### A look at shear modulus and minimum optical phonon frequency in crystals of three elements

None of the numbers below were measured. The shear modulus and minimum optical phonon frequency of these 17 crystals of three elements were calculated with PET-OMAD-S in UPET.

```
crystal   structure  shear modulus (GPa)  min. optical phonon at Γ (cm⁻¹)
Si2GeC        P-4m2                 64.0                            178.2
CdHg2Se3         Cm                 14.0                             19.8
Sc5InN6          Cm                 71.5                            127.6
La3GeI5         P-1                  5.2                             16.8
Ba3GeSe4     P4/mmm                 21.2                           -134.4
YAlN2          R-3m                 94.4                            160.4
ScCuTe2        R-3m                 22.9                             15.8
Zr4P4C       I4/mmm                 16.9                             28.4
Hg5SeS4       I-4m2                 13.6                             16.3
AlIn6N7       I-4m2                 55.3                             59.9
Ge3SnS4        Cmmm                 32.2                           -113.3
YInN2        P4/nmm                102.8                            102.4
Li2AlPt       F-43m                 37.8                            210.9
GePb5C4        P3m1                 24.8                             21.9
Ti3Nb2N5       R-3m                149.1                            113.8
In8AsP7        Fmm2                 30.9                             58.1
ScGaCu2     Heusler                 35.2                            120.2
```

No crystal in the table exceeds the shear modulus of Ti3Nb2N5, at 149.1 GPa, and none falls below that of La3GeI5, at 5.2 GPa. Look down the table and a trend appears: crystals whose shear modulus is higher usually have a minimum optical phonon frequency that is higher.

Ge3SnS4 and Zr4P4C go against this trend. Ge3SnS4 has the higher shear modulus (32.2 GPa against 16.9 GPa), yet its minimum optical phonon frequency is lower, at -113.3 cm⁻¹ against 28.4 cm⁻¹. Split the table in two. The 5 crystals that contain nitrogen average 94.6 GPa in shear modulus, the others 26.6 GPa. Phonon frequencies below zero in the table are really imaginary ones, listed as negative numbers for convenience. Wherever they appear, the structure as given is not stable.